### Calculated band gaps for crystals of space group Cm that contain antimony

In this example, GPAW and WC were used to calculate the band gaps for 9 crystals of space group Cm that contain antimony, and the results are collected in the table below. As a preparation step, all crystal structures were relaxed with PBE. Unlike the other columns, the mean atomic mass comes from the formula alone, not from the calculations.

```
crystal     band gap (eV)  mean atomic mass (u)
Ni3Au2Sb2           0.000                 116.2
Bi3Sb               0.000                 187.2
Ga2InSb3            0.000                 103.3
In8SbP7             0.000                  78.6
Ga8SbP7             0.375                  56.0
Al8SbP7             0.477                  34.7
Al2InSbAs2          0.515                  73.4
AlB4SbAs4           0.598                  49.2
Al4SbAs3            0.890                  56.8
```

A clear trend appears in Al8SbP7 0.477 eV, Ga8SbP7 0.375 eV, In8SbP7 0.000 eV. Going down the group for the one element that changes, the band gap goes down at every step. One trend stands out: when the band gap is larger, the mean atomic mass is in most cases lower. Not every pair follows it. Compare Al4SbAs3 and Al8SbP7: the band gap of Al4SbAs3 is 0.890 eV, that of Al8SbP7 is 0.477 eV, but for the mean atomic mass we find 56.8 u for Al4SbAs3 and 34.7 u for Al8SbP7, so the mean atomic mass of Al4SbAs3 is higher. Another counterexample comes from Al2InSbAs2 and Ga8SbP7. If you look at the band gap, Al2InSbAs2 has the larger value (0.515 eV against 0.375 eV). Now look at the mean atomic mass. Here Al2InSbAs2 has 73.4 u and Ga8SbP7 has 56.0 u, so the mean atomic mass of Al2InSbAs2 is higher than that of Ga8SbP7. Remember that band gaps from WC tend to be smaller than measured band gaps.